# Calculated distance to the site's neighbours and change in volume per atom of phosphorus-doped crystals

Each of the 16 phosphorus-doped crystals in the table was calculated with PET-MAD-S 1.6 using UPET, and the columns give their distance to the site's neighbours and change in volume per atom.

```
crystal,crystal structure,defect,mean distance to neighbours (Å),change in volume (%)
HfTiCN,R3m,"P-doped, cell of 28 atoms",2.39,3.3
Si5SnC6,P3m1,"P-doped, cell of 36 atoms",2.19,2.8
SiGe7,Amm2,"P-doped, cell of 32 atoms",2.44,0.3
Si4Ge7Sn,P3m1,"P-doped, cell of 36 atoms",2.44,0.2
Si4GeC3,P-43m,"P-doped, cell of 64 atoms",1.97,-0.2
SiGe11,Cm,"P-doped, cell of 24 atoms",2.44,-0.3
Si2Sn,P-3m1,"P-doped, cell of 24 atoms",2.53,-0.3
SiC,R3m,"P-doped, cell of 40 atoms",1.83,-0.5
Si5Ge,I-4m2,"P-doped, cell of 30 atoms",2.37,-0.5
YCuAs2,P4/nmm,"P-doped, cell of 32 atoms",2.41,-0.6
Si7Ge3,Cm,"P-doped, cell of 30 atoms",2.35,-0.6
Si2GeSn,P-4m2,"P-doped, +2.4% biaxial strain in the (001) plane, cell of 32 atoms",2.39,-0.6
CdCu2GeTe4,C2,"P-doped, +0.75% biaxial strain in the (110) plane, cell of 40 atoms",2.35,-1.0
InSb,zinc blende,"P-doped, cell of 32 atoms",2.61,-1.9
Ti3Sb,Pm-3n,"P-doped, cell of 32 atoms",2.77,-2.0
CuBiTeO,P4/nmm,"P-doped, cell of 32 atoms",2.35,-2.3
```

Of the crystals listed, P-doped Ti3Sb has the largest distance to the site's neighbours, 2.77 Å, and P-doped SiC the smallest, 1.83 Å. The change in volume per atom does not follow the distance to the site's neighbours in any recognisable way here.